Table of band gaps for crystals that contain oxygen

What follows is a table of band gaps for 12 crystals that contain oxygen, computed with the unnamed code at the HSE06 level. Structural relaxation was done in a separate, earlier step with PBE, and the values here were computed on the resulting structures. The mean atomic mass listed here follows from the formula and is therefore independent of the calculations.

\begin{tabular}{lrr}
\hline
crystal & mean atomic mass (u) & band gap (eV) \\
\hline
NbTeO (Cmmm) & 78.8 & 0.000 \\
HfO2 (rutile) & 70.2 & 5.545 \\
HfCoO3 (R-3) & 57.1 & 4.170 \\
LaGaO3 (R-3c) & 51.3 & 5.062 \\
Ba2ZrTiO6 (P4/mmm) & 51.0 & 3.688 \\
BaSr2Zr3O9 (P-3m1) & 48.7 & 4.753 \\
CdCu3O4 (P3m1) & 45.9 & 0.000 \\
Ba2SrTi3O9 (Pmm2) & 43.3 & 3.321 \\
Sr2ZrTiO6 (I4/m) & 41.0 & 4.114 \\
SrO2 (I4/mmm) & 39.9 & 4.763 \\
ScAlGa6O12 (P1) & 34.1 & 4.250 \\
MgZnSiGeO6 (R3) & 28.6 & 5.261 \\
\hline
\end{tabular}

No clear trend connects the mean atomic mass with the band gap here.